Table of minimum direct gap and effective hole mass for crystals that contain tin

Calculations with LDA in CP2K 2026.2 supplied the minimum direct gap and effective hole mass shown below for 10 crystals that contain tin. Before these calculations, the structures were relaxed with PBEsol. The mean atomic mass is not a calculated result but follows directly from the formula.

```json
[
  {"crystal": "Ge2SnN4 (Imma)", "minimum direct gap (eV)": 0.86, "hole mass (mₑ)": 0.737, "mean atomic mass (u)": 45.7},
  {"crystal": "Si7SnC8 (Pm)", "minimum direct gap (eV)": 1.71, "hole mass (mₑ)": 0.668, "mean atomic mass (u)": 25.7},
  {"crystal": "SnF2 (P4_12_12)", "minimum direct gap (eV)": 3.68, "hole mass (mₑ)": 1.840, "mean atomic mass (u)": 52.2},
  {"crystal": "GeSnO4 (Pmn2_1)", "minimum direct gap (eV)": 0.78, "hole mass (mₑ)": 1.512, "mean atomic mass (u)": 42.6},
  {"crystal": "MgGe2SnN4 (Cm)", "minimum direct gap (eV)": 1.39, "hole mass (mₑ)": 0.785, "mean atomic mass (u)": 43.0},
  {"crystal": "Sn2OF2 (P4_2/nmc)", "minimum direct gap (eV)": 2.26, "hole mass (mₑ)": 1.324, "mean atomic mass (u)": 58.3},
  {"crystal": "Si2Ge3Sn (Imm2)", "minimum direct gap (eV)": 0.57, "hole mass (mₑ)": 0.081, "mean atomic mass (u)": 65.5},
  {"crystal": "SnSiO4 (C222_1)", "minimum direct gap (eV)": 2.90, "hole mass (mₑ)": 3.144, "mean atomic mass (u)": 35.1},
  {"crystal": "Ge2SnTe2Se (P3m1)", "minimum direct gap (eV)": 0.37, "hole mass (mₑ)": 0.084, "mean atomic mass (u)": 99.7},
  {"crystal": "SiSn3O8 (C2)", "minimum direct gap (eV)": 1.81, "hole mass (mₑ)": 2.185, "mean atomic mass (u)": 42.7}
]
```

A larger effective hole mass generally goes with a larger minimum direct gap in this table, with some exceptions. One exception is GeSnO4: its effective hole mass of 1.512 mₑ is larger than the 0.668 mₑ of Si7SnC8, but its minimum direct gap, 0.78 eV, is smaller than that of Si7SnC8, 1.71 eV. Of the crystals listed, SnF2 has the largest minimum direct gap, at 3.68 eV, and Ge2SnTe2Se the smallest, at 0.37 eV.